**Survey of films that contain silicon with respect to surface energy, electron affinity, band gap and ionisation energy**

The table below lists the surface energy, electron affinity, band gap and ionisation energy of 16 films that contain silicon, calculated with r2SCAN in the unnamed code.

| crystal | crystal structure | film | surface energy (J/m²) | electron affinity (eV) | band gap (eV) | ionisation energy (eV) |
|---|---|---|---|---|---|---|
| Y2Si2O7(110) | C2/m | 10.8 Å | 1.1 | 1.660 | 4.857 | 6.52 |
| ThSiO4(110) | I4_1/amd | 12.6 Å | 1.3 | 2.502 | 4.792 | 7.29 |
| SiO2(001) | P4_12_12 | 10.6 Å | 2.2 | 3.941 | 4.416 | 8.36 |
| MgSiO3(110) | Cmcm | 5.2 Å | 1.1 | 2.720 | 4.331 | 7.05 |
| SiGeO4(100) | Cmmm | 12.3 Å | 1.3 | 4.704 | 3.716 | 8.42 |
| Al2SiGeO7(010) | Cm | 11.8 Å | 1.9 | 3.713 | 3.665 | 7.38 |
| HfSiO4(010) | Cmmm | 13.0 Å | 1.4 | 5.319 | 2.170 | 7.49 |
| MgSiN2(11-20) | P3m1 | 7.7 Å | 1.1 | 2.785 | 2.134 | 4.92 |
| Cu2SiS3(100) | Cmc2_1 | 10.8 Å | 0.3 | 3.423 | 1.846 | 5.27 |
| Sr2HfSiO6(110) | Fm-3m | 10.9 Å | 2.6 | 3.547 | 1.753 | 5.30 |
| Ag2SiTe3(010) | Cmc2_1 | 3.8 Å | 0.2 | 3.825 | 1.463 | 5.29 |
| Ag2SiSe3(100) | Cmc2_1 | 18.0 Å | 0.1 | 4.206 | 1.375 | 5.58 |
| Si3Ge2SnC2(11-20) | P3m1 | 3.6 Å | 0.7 | 3.970 | 1.163 | 5.13 |
| Ag2HgSiTe4(100) | I-42m | 12.6 Å | 0.3 | 4.547 | 1.058 | 5.61 |
| SiC(100) | C2/m | 14.9 Å | 1.4 | 3.502 | 0.759 | 4.26 |
| WMoSi2C4(11-20) | P3m1 | 7.7 Å | 2.1 | 4.668 | 0.160 | 4.83 |

In general, the ionisation energy is higher where the band gap is larger, with some exceptions. Not every pair follows the trend, however. MgSiN2(11-20) has a larger band gap than Ag2HgSiTe4(100), with 2.134 eV compared with 1.058 eV, but its ionisation energy of 4.92 eV is lower than the 5.61 eV of Ag2HgSiTe4(100).

The tendency likewise fails for Y2Si2O7(110) relative to SiGeO4(100). With values of 4.857 eV and 3.716 eV, the band gap of Y2Si2O7(110) is larger, whereas its ionisation energy (6.52 eV) is lower than that of SiGeO4(100) (8.42 eV). No crystal in the table exceeds the ionisation energy of SiGeO4(100), which is 8.42 eV, and none falls below that of SiC(100), which is 4.26 eV.